# Computed net spin moments per atom for crystals of space group R-3m

For 12 crystals of space group R-3m, the net spin moments per atom were calculated with LDA using CP2K, and the results are collected in the table below. Structural relaxation had been carried out beforehand with PBE, and the resulting structures were used without further change. The mean atomic mass listed in the table is not a result of the calculations but follows directly from the chemical formula.

```
crystal     mean atomic mass (u)  net moment per atom (μB)
Mg4CuO5                    24.08                      0.10
CaNi4O8                    30.99                      0.14
NiO                        37.35                      0.00
Ni2H                       39.46                      0.15
AlCo                       42.96                      0.40
Mn3SnN                     59.51                      0.00
Mn3SnO                     59.90                      0.00
InFe2Co4Si                 61.29                      1.33
Mn3SnP                     62.90                      0.00
CaMnI2F2                   64.47                      0.83
Mn3SnAs                    71.69                      0.00
InFe2Co4Pb                 83.68                      1.39
```

The mean atomic mass does not appear to follow the net spin moment per atom in any consistent way across this set of crystals. Averaged over the 3 crystals that contain cobalt, the net spin moment per atom is 1.04 μB. For the others, the mean is 0.14 μB.